For 13 crystals that contain indium I ran HSE06@PBE calculations in GPAW. The table shows the resulting minimum direct gaps. I took the crystal structures from an earlier relaxation with PBEsol and did not relax them again. The mean atomic mass isn't a calculated result. It follows directly from the formula.

```
crystal              minimum direct gap (eV)  mean atomic mass (u)
LiInH2F2 (R3m)                           4.1                  27.0
MgAlInO4 (Imma)                          4.3                  32.9
Al5InAg6O12 (P-31m)                      2.7                  45.4
Al2Ga3InP6 (R3)                          2.2                  47.0
Al3GaIn2P6 (Cm)                          2.3                  47.2
LiInW2O8 (C2/c)                          5.0                  51.5
Cs2InAgF6 (Fm-3m)                        4.0                  60.2
ZnIn2S4 (spinel)                         2.5                  60.5
Al3InAs4 (P-43m)                         2.1                  61.9
GaInBi2O6 (P-6m2)                        3.1                  69.8
Ga3InAs3P (Pm)                           0.9                  72.5
LiInTe (Pnma)                            1.3                  83.1
BaInAs (P3m1)                            1.2                 109.0
```

Of all the entries, LiInW2O8 comes out with the largest minimum direct gap (5.0 eV), while the smallest minimum direct gap belongs to Ga3InAs3P (0.9 eV). In general, the mean atomic mass goes down as the minimum direct gap goes up. Where the minimum direct gap is larger, the mean atomic mass tends to be lower. One case that doesn't fit is GaInBi2O6 compared with Al2Ga3InP6. The minimum direct gap of GaInBi2O6 is 3.1 eV and that of Al2Ga3InP6 is 2.2 eV, but the mean atomic mass of GaInBi2O6 (69.8 u) is higher than the 47.0 u of Al2Ga3InP6. Taking only the 3 crystals that contain arsenic, the average minimum direct gap is 1.4 eV. The remaining crystals average 3.1 eV.

These results don't settle whether each crystal can be made, and some of them are purely hypothetical.